**Films that contain oxygen: electron affinity, ionisation energy and minimum direct gap**

The table lists the electron affinity, ionisation energy and minimum direct gap of 8 films that contain oxygen, calculated with LDA in CP2K. The geometries come from a prior relaxation with r2SCAN.

```
crystal	crystal structure	film	electron affinity (eV)	ionisation energy (eV)	minimum direct gap (eV)
Al2O3(100)	C2/m	22.9 Å	2.67	7.03	4.6
MgTiO3(0001)	R-3	9.2 Å	2.46	6.04	3.6
La2SO2(10-11)	P-3m1	9.3 Å	2.27	5.02	3.0
CdHClO(11-20)	P6_3mc	7.3 Å	4.55	7.38	2.8
ScOF(010)	P2_1/c	10.2 Å	1.27	4.11	2.8
TiO2(001)	C2/m	6.3 Å	4.81	7.22	2.6
TiGeO4(100)	P-42_1m	6.8 Å	6.04	8.21	2.2
AlInO3(11-20)	R3m	8.1 Å	5.32	6.77	1.5
```

The largest electron affinity in the table belongs to TiGeO4(100) (6.04 eV), the smallest to ScOF(010) (1.27 eV). Crystals with a larger electron affinity mostly have a higher ionisation energy as well. The tendency fails for AlInO3(11-20) and CdHClO(11-20). Although AlInO3(11-20) has the larger electron affinity (5.32 eV against 4.55 eV), its ionisation energy is lower (6.77 eV against 7.38 eV).